## Mean nearest-neighbour distance and density in a set of crystals of three elements

Below are the mean nearest-neighbour distance and density of 12 crystals of three elements. They were calculated with SevenNet-l3i5. The program was SevenNet 0.13.0.

| crystal | mean nearest-neighbour distance (Å) | density (g/cm³) |
|---|---|---|
| Nb2CN (R-3m) | 2.210 | 7.8 |
| MnCr2Sb3 (P-3m1) | 2.732 | 7.2 |
| CaPbO2 (Pmma) | 2.322 | 7.0 |
| In3As2N (Immm) | 2.570 | 6.9 |
| Ga2InBi3 (P3m1) | 2.826 | 6.8 |
| Nb3AlC2 (P6_3/mmc) | 2.317 | 6.7 |
| Zn3Te2Se (I-4m2) | 2.595 | 5.3 |
| Ti6NO (P-31c) | 2.106 | 4.7 |
| VMnO3 (R3c) | 1.961 | 4.7 |
| LaAs3O9 (C222_1) | 1.755 | 4.0 |
| RbYS2 (R-3m) | 2.923 | 3.6 |
| LiBeAs (P4/nmm) | 2.447 | 3.5 |

No clear link between the mean nearest-neighbour distance and the density appears in this table. RbYS2 has the largest mean nearest-neighbour distance in the table, at 2.923 Å. LaAs3O9 has the smallest, at 1.755 Å.